In this example, 13 crystals that contain cobalt are compared. Their net spin moments per atom were calculated with r2SCAN, using VASP 6.6.1. The crystal structures used here had been relaxed beforehand with a different method, PBEsol. The mean atomic mass is not calculated in the same way as the other columns. It is obtained from the formula alone.

| crystal | structure | mean atomic mass (u) | net moment per atom (μB) |
|---|---|---|---|
| ZnCoO2 | Cm | 39.1 | 0.000 |
| AlCo | P-3m1 | 43.0 | 0.856 |
| Al2CoCu | R3m | 44.1 | 0.381 |
| TiCo | P-3m1 | 53.4 | 0.787 |
| FeCo7 | P-6m2 | 58.5 | 1.860 |
| CoNi2Ru3Si3 | I-4m2 | 62.6 | 0.424 |
| FeCoNiPd | Pmmm | 70.0 | 1.449 |
| MnCoNi5Os | Pmm2 | 74.7 | 1.245 |
| MnCoNi5Ir | Pmmm | 74.9 | 1.306 |
| TiCoSb | half-Heusler | 76.2 | 0.211 |
| In2CoNi2 | P3m1 | 81.2 | 0.381 |
| CoCu2PbSe4 | I-42m | 88.6 | 0.301 |
| Fe3CoNi5Pt3 | Pmmm | 92.1 | 1.372 |

A clear link between mean atomic mass and net spin moment per atom is not apparent in this set of crystals. If MnCoNi5Ir is compared with TiCoSb, almost equal values of mean atomic mass are found, 74.9 u and 76.2 u. The net spin moment per atom is clearly different, though: 1.306 μB and 0.211 μB. A mean net spin moment per atom of 1.560 μB is found for the 3 crystals that contain iron, and one of 0.589 μB for all the others.